Below are density and maximum atomic spin moment for 10 crystals that contain gallium. All values come from PBEsol calculations run in the unnamed code.

| crystal | structure | density (g/cm³) | max. spin moment of an atom (μB) |
|---|---|---|---|
| Mg14VGa | Amm2 | 2.26 | 2.5 |
| GaRu6Sn | P-6m2 | 11.58 | 0.2 |
| GaNi3 | Cu3Au type | 9.29 | 0.3 |
| GaFe2AgTe4 | Fmm2 | 6.01 | 2.9 |
| MnGaFeAs | P2_1 | 8.44 | 1.8 |
| NbMnGa2 | Pmn2_1 | 8.21 | 2.1 |
| Ga2CoNi | P4/mmm | 9.14 | 0.3 |
| AlGaFe3 | R-3m | 6.79 | 1.9 |
| GaFe2AgTe4 | Aem2 | 6.03 | 2.9 |
| GaCu4AsO8 | I-4m2 | 5.69 | 0.5 |

Crystals with larger maximum atomic spin moments mostly have lower densities. Compare NbMnGa2 and GaCu4AsO8. With 2.1 μB, the maximum atomic spin moment of NbMnGa2 is larger than the 0.5 μB of GaCu4AsO8, yet its density, 8.21 g/cm³, is higher than 5.69 g/cm³.